For 11 point defects in crystals that contain tin, we calculated substitution energy and maximum gap near the Fermi level with PBEsol as implemented in Quantum ESPRESSO 7.5, and the results are collected below.

| crystal | crystal structure | defect | substitution energy (eV) | max. gap near the Fermi level (eV) |
|---|---|---|---|---|
| SnSiO4 | Cmmm | Bi-doped, cell of 24 atoms | 3.5 | 0.98 |
| Si3SnC4 | P-43m | P-doped, cell of 32 atoms | -1.4 | 1.38 |
| SiSn3O8 | Cmmm | Cl-doped, cell of 24 atoms | 3.9 | 0.72 |
| Ba2TiSnO6 | Fm-3m | Hf-doped, cell of 40 atoms | -5.8 | 2.83 |
| MgCdSn2O6 | R3 | Tl-doped, cell of 40 atoms | 1.7 | 1.28 |
| BaSnO3 | cubic perovskite | Rb-doped, cell of 35 atoms | 4.6 | 0.70 |
| Rb2SnCl6 | Fm-3m | Ba-doped, cell of 36 atoms | -1.6 | 2.14 |
| Ca2SnO4 | Pbam | Pb-doped, cell of 28 atoms | 2.5 | 2.34 |
| Si3SnO8 | C2 | In-doped, cell of 24 atoms | 7.1 | 3.18 |
| Si5SnC6 | Pm | P-doped, cell of 24 atoms | 1.6 | 0.70 |
| Si4SnC5 | P3m1 | Ge-doped, cell of 30 atoms | 1.1 | 0.81 |

The highest substitution energy in the table belongs to In-doped Si3SnO8 (7.1 eV), the lowest to Hf-doped Ba2TiSnO6 (-5.8 eV). Knowing the maximum gap near the Fermi level of a crystal here tells you little about its substitution energy. We treat neutral defects only, with energies given for exchange of atoms with the pure elements.